### Point defects in crystals that contain sulfur: calculated maximum shift of a host atom and outward shift of the neighbours

For 18 point defects in crystals that contain sulfur, we calculated the maximum shift of a host atom and outward shift of the neighbours with PET-MAD-S 1.6, using UPET 0.3.1, and the results are collected in the table below.

```
crystal     crystal structure                                                      defect  max. shift of a host atom (Å)  mean outward shift of neighbours (Å)
Cu2ZnSnS4               I-42m                         Zn-on-Cu antisite, cell of 32 atoms                            0.1                                  0.04
WMo2S6                      –                          W vacancy, sheet, cell of 35 atoms                            0.1                                  0.00
NiS                  P4_2/mmc                          Ni-on-S antisite, cell of 32 atoms                            0.1                                  0.08
Hf2S                 P6_3/mmc                                 S vacancy, cell of 23 atoms                            0.1                                 −0.08
CuBiS2                   Pnma                                Cu vacancy, cell of 31 atoms                            0.1                                  0.04
TaMoS4                      –                         Ta vacancy, sheet, cell of 35 atoms                            0.1                                  0.05
TaNbW2S8                    –                          W vacancy, sheet, cell of 35 atoms                            0.2                                  0.14
TaNbSe2S2                   –                   Se-on-S antisite, sheet, cell of 36 atoms                            0.2                                 −0.08
YTlS2                    R-3m                                 S vacancy, cell of 27 atoms                            0.2                                  0.21
CuAsS                    Pnma                         Cu-on-As antisite, cell of 24 atoms                            0.2                                  0.03
BaHfS3       cubic perovskite                         Hf-on-Ba antisite, cell of 40 atoms                            0.2                                 −0.23
Mg5TeS4                  R-3m                  Mg vacancy (site 2 of 3), cell of 29 atoms                            0.4                                  0.09
PtSiS                   P2_13                                Pt vacancy, cell of 23 atoms                            0.4                                  0.17
Ag4Bi4Se7S                R3m  Se-on-Bi antisite (next to 1 S and 5 Se), cell of 32 atoms                            0.5                                  0.01
Cd2SeS                   P3m1                                 S vacancy, cell of 35 atoms                            0.8                                 −0.24
CuS                  P6_3/mmc                   S vacancy (4-fold site), cell of 35 atoms                            1.0                                 −0.50
Ga2TeS2                I4_1md                                 S vacancy, cell of 39 atoms                            1.1                                  0.06
NbSF2                  P4/mmm                                Nb vacancy, cell of 31 atoms                            2.2                                  0.28
```

Across these crystals, knowing the maximum shift of a host atom says little about the outward shift of the neighbours. Among these crystals, the Nb vacancy in NbSF2 has the largest outward shift of the neighbours at 0.28 Å, while the S vacancy in CuS has the smallest at −0.50 Å.